The densities given here for 11 crystals of two elements are computed values. They come from r2SCAN calculations carried out with the unnamed plane-wave code. The mean atomic mass in the table comes from the formula alone. No calculation was needed for it.

```
crystal              density (g/cm³)  mean atomic mass (u)
Ta3Si (Cu3Au type)              14.2                142.73
Hf2N (rutile)                   13.4                123.66
Al2Au (I4/mcm)                   8.0                 83.64
Pb2P (rutile)                    7.7                148.46
NaBi (P4/mmm)                    6.8                115.98
NbH2 (fluorite)                  6.7                 31.64
Sn3P2 (P-3m1)                    5.7                 83.62
SnO (wurtzite)                   5.2                 67.35
CaSe (NiAs type)                 3.7                 59.52
BN (I-4m2)                       3.5                 12.41
Mg2C (antifluorite)              2.5                 20.21
```

Crystals with a higher mean atomic mass tend to have a higher density. The trend is not strict. An example against the trend is Pb2P. Its mean atomic mass of 148.46 u exceeds the 123.66 u of Hf2N. Its density of 7.7 g/cm³ is nonetheless lower than that of Hf2N, which is 13.4 g/cm³. Pb2P has heavier atoms than Hf2N but is still the less dense crystal. This follows entirely from the room its atoms take up. The volume per atom of Pb2P is 32.1 Å³, while that of Hf2N is 15.4 Å³. Of all crystals listed, Ta3Si has the highest density (14.2 g/cm³). Mg2C has the lowest density (2.5 g/cm³).